Table of Fermi velocity and density of states near the Fermi level, calculated with PBEsol in SIESTA 5.4.2, covering 7 crystals of space group P4/mmm that contain ruthenium. Structures were relaxed beforehand with PBE. The column of mean atomic mass was worked out from the formulae, not calculated.

```
crystal  mean Fermi velocity (×10⁵ m/s)  DOS within 0.2 eV of the Fermi level (states/eV per atom)  mean atomic mass (u)
Fe2NiRu                           1.845                                                      1.667                  67.9
TiNbRu2                           3.318                                                      0.800                  85.7
Al2CoRu                           3.835                                                      0.579                  53.5
NbRuN2                            3.939                                                      0.553                  55.5
YHfRu2                            6.703                                                      0.422                 117.4
Hf2NiRu                           3.978                                                      0.730                 129.2
NbAlRu2                           4.417                                                      0.309                  80.5
```

On the whole, crystals with a higher density of states near the Fermi level have a lower Fermi velocity, though not without exception. Against the trend, YHfRu2 has a Fermi velocity of 6.703 ×10⁵ m/s, higher than the 4.417 ×10⁵ m/s of NbAlRu2, even though its density of states near the Fermi level of 0.422 states/eV per atom is higher than the 0.309 states/eV per atom of NbAlRu2. Of all entries, YHfRu2 shows the highest Fermi velocity (6.703 ×10⁵ m/s) and Fe2NiRu the lowest (1.845 ×10⁵ m/s).